Calculated values (r2SCAN, the unnamed code) of the maximum shift of a host atom, maximum gap near the Fermi level, maximum atomic spin moment and outward shift of the neighbours are tabulated for 18 gallium vacancies.

| crystal | crystal structure | defect | max. shift of a host atom (Å) | max. gap near the Fermi level (eV) | max. spin moment of an atom (μB) | mean outward shift of neighbours (Å) |
|---|---|---|---|---|---|---|
| CaGa4O7 | C2/c | Ga vacancy (site 2 of 2), cell of 23 atoms | 0.527 | 1.943 | 0.7 | 0.2 |
| Sc3AlGa2N6 | Cm | Ga vacancy (site 2 of 2), cell of 35 atoms | 0.335 | 1.688 | 0.6 | 0.3 |
| Al3Ga5N8 | P3m1 | Ga vacancy (site 5 of 5), cell of 47 atoms | 0.199 | 1.572 | 0.6 | 0.2 |
| YAlGa4N6 | Cm | Ga vacancy (site 2 of 2), cell of 35 atoms | 0.197 | 1.332 | 0.6 | 0.1 |
| Ga2O3 | R-3c | Ga vacancy, cell of 39 atoms | 0.303 | 2.746 | 0.6 | 0.2 |
| LuGaIn2O6 | R3 | Ga vacancy, cell of 39 atoms | 0.310 | 2.204 | 0.6 | 0.2 |
| AlGaO3 | R32 | Ga vacancy, cell of 39 atoms | 0.383 | 4.010 | 0.6 | 0.1 |
| Ga3InO6 | R3 | Ga vacancy (site 1 of 3), cell of 39 atoms | 0.386 | 2.012 | 0.5 | 0.2 |
| Al2Ga3InN6 | Cm | Ga vacancy (site 3 of 3), cell of 35 atoms | 0.266 | 1.201 | 0.5 | 0.2 |
| AlGa2N3 | Imm2 | Ga vacancy, cell of 29 atoms | 0.193 | 1.764 | 0.5 | 0.2 |
| GaAlN2 | Cm | Ga vacancy (site 1 of 3), cell of 35 atoms | 0.192 | 2.141 | 0.5 | 0.2 |
| GaN | zinc blende | Ga vacancy, cell of 31 atoms | 0.186 | 1.198 | 0.5 | 0.2 |
| CaGa2O4 | spinel | Ga vacancy, cell of 27 atoms | 0.319 | 2.829 | 0.5 | 0.2 |
| YGaO3 | R32 | Ga vacancy, cell of 39 atoms | 1.165 | 3.106 | 0.5 | 0.2 |
| Ga2CdO4 | spinel | Ga vacancy, cell of 27 atoms | 0.281 | 1.564 | 0.4 | 0.2 |
| ZnGa2S4 | I-4 | Ga vacancy (site 2 of 2), cell of 34 atoms | 0.062 | 2.387 | 0.4 | 0.0 |
| Ga2CdSe4 | I-4 | Ga vacancy (site 1 of 2), cell of 34 atoms | 0.780 | 0.792 | 0.1 | -0.5 |
| GaInSe2 | – | Ga vacancy, sheet, cell of 47 atoms | 0.986 | 1.325 | 0.1 | -0.3 |

The maximum shift of a host atom ranges from 0.062 Å for the Ga vacancy in ZnGa2S4 to 1.165 Å for the Ga vacancy in YGaO3. In this set, the maximum gap near the Fermi level and the maximum shift of a host atom appear unrelated.